### Worked example on crystals that contain titanium: density and maximum atomic spin moment

For this exercise, the density and maximum atomic spin moment of 9 crystals that contain titanium were calculated with PBE, using VASP, and collected in the table below.

| crystal | structure | density (g/cm³) | max. spin moment of an atom (μB) |
|---|---|---|---|
| TiV3O8 | Imm2 | 4.465 | 1.1 |
| TiNbVO6 | Cm | 4.527 | 1.6 |
| TiNbV2O8 | Cmmm | 4.766 | 1.4 |
| Ti3Cr3Al2C4 | P3m1 | 4.803 | 1.5 |
| ZrTiNi2O6 | R3 | 5.375 | 1.6 |
| TiAl4Co2Mo | Pmm2 | 5.395 | 1.1 |
| Zr2TiGe | Heusler | 6.535 | 0.9 |
| TiTa2NbO8 | Cmmm | 7.419 | 0.4 |
| HfTiCoSi2 | I-4m2 | 7.438 | 0.8 |

The highest density in the table belonged to HfTiCoSi2, at 7.438 g/cm³, while TiV3O8 had the lowest density, at 4.465 g/cm³. As a rule, though not without exceptions, the crystals with the higher density were those with the smaller maximum atomic spin moment. One exception was ZrTiNi2O6. Its density of 5.375 g/cm³ was higher than the 4.465 g/cm³ of TiV3O8, but its maximum atomic spin moment of 1.6 μB was larger than the 1.1 μB of TiV3O8. For the 3 entries that contain vanadium, the mean density came to 4.586 g/cm³, whereas the other entries gave 6.161 g/cm³. The volumes from PBE tend to be slightly larger than measured ones, which makes the densities slightly too low.